Mean nearest-neighbour distance, surface energy and ionisation energy of films that contain indium

Calculations with r2SCAN in the unnamed plane-wave code gave the mean nearest-neighbour distance, surface energy and ionisation energy of 10 films that contain indium, which are listed in the table.

```
crystal           crystal structure    film  mean nearest-neighbour distance (Å)  surface energy (J/m²)  ionisation energy (eV)
Y2GaInN4(11-20)                R-3m   6.7 Å                               2.1009                   1.62                     3.6
In6PN5(10-10)                  P31m  10.9 Å                               2.1506                   1.38                     5.1
In2MoO6(001)               P4_2/mnm  14.4 Å                               1.9608                   1.38                     4.9
ScInCdO4(11-20)                 R3m   3.5 Å                               2.0449                   0.97                     6.2
AlGaInP3(110)                C222_1   5.3 Å                               2.3637                   0.97                     4.7
In5AsP4(11-20)                  R3m   6.4 Å                               2.5447                   0.72                     5.4
Ga2InP3(10-10)               P6_3mc   6.8 Å                               2.3537                   0.66                     5.3
In4AsP3(11-20)                 P3m1  10.5 Å                               2.5437                   0.60                     5.4
Al3InBAs5(11-20)                R3m   5.9 Å                               2.3176                   0.59                     4.8
InAgSe2(100)                 P4/nmm   3.9 Å                               2.5586                   0.12                     4.5
```

Across these crystals, the ionisation energy and the surface energy varied without any clear relation to each other. ScInCdO4(11-20) came out with the highest ionisation energy (6.2 eV), while Y2GaInN4(11-20) had the lowest (3.6 eV). The mean ionisation energy was 4.5 eV for the 3 crystals that contain gallium and 5.2 eV for the rest.